Maximum atomic spin moment and mean nearest-neighbour distance of crystals that contain boron

PBEsol calculations in the unnamed plane-wave code gave the maximum atomic spin moment and mean nearest-neighbour distance listed here for 14 crystals that contain boron.

<table>
<tr><th>crystal</th><th>structure</th><th>max. spin moment of an atom (μB)</th><th>mean nearest-neighbour distance (Å)</th></tr>
<tr><td>CeB3C3</td><td>R3m</td><td>0.12</td><td>1.6668</td></tr>
<tr><td>NdAl2BO6</td><td>R32</td><td>2.80</td><td>1.7003</td></tr>
<tr><td>CrB2</td><td>P6/mmm</td><td>0.63</td><td>1.8866</td></tr>
<tr><td>MnCrB4</td><td>Pmmm</td><td>1.76</td><td>1.8874</td></tr>
<tr><td>VMnB4</td><td>Pmmm</td><td>1.62</td><td>1.8894</td></tr>
<tr><td>Fe4B3</td><td>C2/c</td><td>1.64</td><td>1.9461</td></tr>
<tr><td>MnB</td><td>I4_1/amd</td><td>1.48</td><td>1.9636</td></tr>
<tr><td>CoPtB</td><td>Ima2</td><td>0.62</td><td>2.0815</td></tr>
<tr><td>CoNiB</td><td>Ima2</td><td>0.28</td><td>2.0925</td></tr>
<tr><td>MnCoB</td><td>Fmmm</td><td>1.05</td><td>2.1079</td></tr>
<tr><td>VMnB</td><td>Fmmm</td><td>0.38</td><td>2.1721</td></tr>
<tr><td>CeYNi6B4</td><td>P6/mmm</td><td>0.33</td><td>2.2256</td></tr>
<tr><td>Fe6SiGeB</td><td>P-6</td><td>2.22</td><td>2.2397</td></tr>
<tr><td>Mg4CoNiIr10B4</td><td>P4/m</td><td>1.78</td><td>2.2761</td></tr>
</table>

The mean nearest-neighbour distance says little about the maximum atomic spin moment in this set of crystals. Of all entries, NdAl2BO6 has the largest maximum atomic spin moment (2.80 μB) and CeB3C3 the smallest maximum atomic spin moment (0.12 μB). Compare CeYNi6B4 and Fe6SiGeB: nearly equal mean nearest-neighbour distance (2.2256 Å, 2.2397 Å), clearly different maximum atomic spin moment (0.33 μB, 2.22 μB).